The values of band gap, surface energy and electron affinity shown here for 9 films that contain oxygen were obtained from calculations with PBEsol, run in CP2K 2026.2.

```
crystal          crystal structure    film  band gap (eV)  surface energy (J/m²)  electron affinity (eV)
Ta2O5(010)                    Cmmm  19.7 Å            1.0                   0.77                     4.7
AlHO2(010)                    Pnma   7.1 Å            3.9                   1.83                     2.6
LaAlO3(11-20)                 R-3c  10.7 Å            3.5                   1.47                     2.8
TiGe2O6(001)                  C2/c   5.2 Å            2.8                   1.13                     4.8
Nb2O5(100)                    C2/m   6.4 Å            1.9                   0.78                     4.0
ZrCu2WO6(11-20)                R-3   5.2 Å            1.7                   0.65                     4.1
V2CdO6(010)                   C2/m   7.2 Å            2.8                   0.54                     4.8
Sr2TiSnO6(100)                I4/m   5.6 Å            3.1                   0.98                     2.5
Ag6TeO6(10-11)                 R-3  10.0 Å            0.2                   0.35                     5.4
```

Among these crystals, AlHO2(010) has the largest band gap, 3.9 eV, and Ag6TeO6(10-11) has the smallest, 0.2 eV. As a rule, though not without exceptions, the surface energy is higher for crystals whose band gap is larger. The comparison of V2CdO6(010) with Ta2O5(010) runs against the tendency: the band gap of V2CdO6(010) is larger (2.8 eV against 1.0 eV), whereas its surface energy is lower (0.54 J/m² against 0.77 J/m²).